# Longitudinal speed of sound and Debye temperature for a set of crystals of space group Pm-3m that contain nitrogen

Below are 9 crystals of space group Pm-3m that contain nitrogen with their longitudinal speed of sound and Debye temperature. The values come from r2SCAN calculations run in VASP.

\begin{tabular}{lrr}
\hline
crystal & longitudinal speed of sound (km/s) & elastic Debye temperature (K) \\
\hline
Zr4CN3 & 8.2 & 693.92 \\
TiAl3N4 & 11.3 & 1113.99 \\
HfCr3N4 & 7.9 & 729.09 \\
Ca3GeN & 6.1 & 427.38 \\
Ti3GaN4 & 8.9 & 779.88 \\
Hf3CrN4 & 6.5 & 569.75 \\
Mg3GaN & 7.0 & 559.68 \\
Sr3BiN & 4.2 & 286.13 \\
Ti3VN4 & 9.8 & 902.37 \\
\hline
\end{tabular}

TiAl3N4 has the highest longitudinal speed of sound in the table, 11.3 km/s. The lowest longitudinal speed of sound belongs to Sr3BiN, at 4.2 km/s. There is a broad trend in the table. A higher Debye temperature tends to go with a higher longitudinal speed of sound, though not in every case. Compare HfCr3N4 with Zr4CN3. With 729.09 K against 693.92 K, HfCr3N4 has the higher Debye temperature. Its longitudinal speed of sound, however, is lower, at 7.9 km/s against 8.2 km/s. The mean longitudinal speed of sound is 10.0 km/s for the 3 crystals that contain titanium and 6.7 km/s for all others.